# Summary of maximum shift of a host atom and defect formation energy in sulfur vacancies

The table lists maximum shift of a host atom and defect formation energy for 8 sulfur vacancies, calculated with PET-OMat-S+D3(BJ) in UPET 0.3.1.

\begin{tabular}{lrrrr}
\hline
crystal & crystal structure & defect & max. shift of a host atom (Å) & defect formation energy (eV) \\
\hline
AlIn3S6 & R3 & S vacancy (site 1 of 2), cell of 29 atoms & 1.12 & 2.250 \\
NbS2Cl2 & C2/m & S vacancy (site 1 of 2), cell of 29 atoms & 1.09 & 1.175 \\
MgZn3S4 & P3m1 & S vacancy (site 1 of 4), cell of 31 atoms & 0.53 & 4.059 \\
Al2SeS & – & S vacancy, sheet, cell of 35 atoms & 0.23 & 3.869 \\
Bi2Sb2Te3S3 & R3m & S vacancy (site 1 of 3), cell of 29 atoms & 0.15 & 1.980 \\
BiSb3Te3S3 & – & S vacancy (next to 1 Bi and 2 Sb), sheet, cell of 19 atoms & 0.14 & 1.331 \\
WMoS4 & R3m & S vacancy (site 2 of 4), cell of 23 atoms & 0.06 & 3.405 \\
ReTeS & F-43m & S vacancy, cell of 23 atoms & 0.04 & 3.718 \\
\hline
\end{tabular}

No clear link between the defect formation energy and the maximum shift of a host atom appears here.